Table 1 lists the maximum atomic spin moment and distance to the site's neighbours of 16 zinc-doped crystals. I calculated all values with PBE in the unnamed plane-wave code.

```
crystal      crystal structure                      defect  max. spin moment of an atom (μB)  mean distance to neighbours (Å)
Co3RuSi4                    R3  Zn-doped, cell of 32 atoms                               0.0                             2.64
ScPO4                      I-4  Zn-doped, cell of 24 atoms                               0.1                             1.93
AlGaIn2O6                P-6m2  Zn-doped, cell of 30 atoms                               0.1                             2.15
MgAl2O4                   Imma  Zn-doped, cell of 28 atoms                               0.1                             2.08
In2O3                     Pbca  Zn-doped, cell of 40 atoms                               0.2                             2.15
Ti2MnOs                Heusler  Zn-doped, cell of 32 atoms                               0.5                             2.70
Ni                         fcc  Zn-doped, cell of 27 atoms                               0.7                             2.51
Co3Cu3Se2S4               P3m1  Zn-doped, cell of 36 atoms                               0.9                             2.38
Fe3CoNi2                  Pmmm  Zn-doped, cell of 36 atoms                               2.6                             2.56
Fe4Ni3Pt                  Cmmm  Zn-doped, cell of 32 atoms                               2.7                             2.56
Fe4Co3Ni                 Im-3m  Zn-doped, cell of 32 atoms                               2.8                             2.50
Fe2Co2Ni3Pt               P4mm  Zn-doped, cell of 32 atoms                               2.9                             2.59
MnAlO3                     P-1  Zn-doped, cell of 30 atoms                               3.1                             2.08
NbFeO4                   I-4m2  Zn-doped, cell of 48 atoms                               3.5                             2.12
MnS                      I-4m2  Zn-doped, cell of 32 atoms                               3.9                             2.36
La3GdPt4Bi4              P-43m  Zn-doped, cell of 24 atoms                               6.9                             3.06
```

The distances to the site's neighbours and maximum atomic spin moments in the table do not vary together in any evident manner. I find a mean distance to the site's neighbours of 2.08 Å for the 6 crystals that contain oxygen, and of 2.59 Å for the rest. At 3.06 Å, the distance to the site's neighbours of Zn-doped La3GdPt4Bi4 is the largest in the table. The smallest distance to the site's neighbours, 1.93 Å, belongs to Zn-doped ScPO4.